Table of substitution energy and change in volume per atom, point defects in crystals that contain sodium

For 8 point defects in crystals that contain sodium, substitution energy and change in volume per atom were calculated with r2SCAN, using VASP. The results are tabulated below.

```
crystal,crystal structure,defect,substitution energy (eV),change in volume (%)
NaNO2,Imm2,"P-doped, cell of 32 atoms",3.7,6.60
NaTlO2,R-3m,"Cl-doped, cell of 28 atoms",1.2,5.75
NaBeAs,P6_3/mmc,"Fe-doped, cell of 24 atoms",1.5,3.06
NaCl,rock salt,"Br-doped, cell of 32 atoms",0.4,1.22
NaLaTi2O6,I-42m,"Li-doped, cell of 40 atoms",0.3,-0.45
Na2BrN,P-6m2,"O-doped, cell of 32 atoms",-2.0,-0.69
NaIO4,I4_1/a,"Li-doped, cell of 24 atoms",0.3,-1.51
NaMo3Se3,P6_3/m,"Ca-doped, cell of 28 atoms",-0.8,-1.71
```

Change in volume per atom ranges from -1.71 % for Ca-doped NaMo3Se3 to 6.60 % for P-doped NaNO2. Substitution energy and change in volume per atom tend to rise together: where substitution energy is higher, change in volume per atom is usually larger. Fe-doped NaBeAs and Cl-doped NaTlO2 go against this tendency. Fe-doped NaBeAs has the higher substitution energy (1.5 eV against 1.2 eV), yet its change in volume per atom is smaller: 3.06 % against 5.75 %. All defects are neutral. Their energies refer to atoms exchanged with the pure elements.